For each of 7 crystals of space group P-3m1 that contain oxygen the table gives elastic constant C12 and volume per atom from MACE-MPA-0 calculations run in MACE.

| crystal | C12 (GPa) | volume per atom (Å³) |
|---|---|---|
| Ti2NbO6 | 147 | 9.99 |
| Hf2NbO6 | 180 | 10.80 |
| Zr2NbO6 | 162 | 11.12 |
| YScFe2O6 | 120 | 12.47 |
| Ca2ZnO3 | 103 | 12.68 |
| Ba3ZrTi2O9 | 97 | 13.83 |
| RbAg3O2 | 18 | 25.04 |

The elastic constant C12 is highest for Hf2NbO6 (180 GPa) and lowest for RbAg3O2 (18 GPa). Crystals with a higher elastic constant C12 tend to have a smaller volume per atom. An exception: Hf2NbO6 has a higher elastic constant C12 than Ti2NbO6 (180 GPa against 147 GPa), yet its volume per atom is larger (10.80 Å³ against 9.99 Å³). Crystals that contain niobium (3 in the table) average 163 GPa in elastic constant C12, while the others average 84 GPa. Going down the group in Ti2NbO6 147 GPa, Zr2NbO6 162 GPa, Hf2NbO6 180 GPa, each substitution increases the elastic constant C12.